Below we give the minimum direct gap and ionisation energy for 10 films with (110) faces, as calculated with PBEsol+D3 in GPAW. The geometries stem from an earlier relaxation at the PBEsol level.

```
crystal         crystal structure                    film  minimum direct gap (eV)  ionisation energy (eV)
GaSb(110)             zinc blende                  17.3 Å                    0.567                   4.496
In2SbAs(110)                    –  9 Å, As at the surface                    0.643                   4.741
BAs(110)              zinc blende                   8.5 Å                    1.282                   5.090
BP(110)               zinc blende                   6.4 Å                    1.451                   5.765
ZnSnP2(110)                 I-42d                   4.0 Å                    1.461                   5.402
GaN(110)              zinc blende                   6.4 Å                    1.860                   5.883
SiC(110)              zinc blende         9.2 Å, H-capped                    1.968                   5.007
Na2ZnGeO4(110)             C222_1                  10.9 Å                    2.679                   5.496
MgSe(110)             zinc blende                   6.3 Å                    2.731                   6.036
ZnS(110)              zinc blende                   3.8 Å                    2.825                   6.088
```

A larger minimum direct gap mostly goes with a higher ionisation energy in this set. Compared with BP(110), SiC(110) has a larger minimum direct gap (1.968 eV against 1.451 eV), yet a lower ionisation energy (5.007 eV against 5.765 eV), contrary to the trend. With 6.088 eV, ZnS(110) reaches the highest ionisation energy of the set. GaSb(110) marks the other end with 4.496 eV.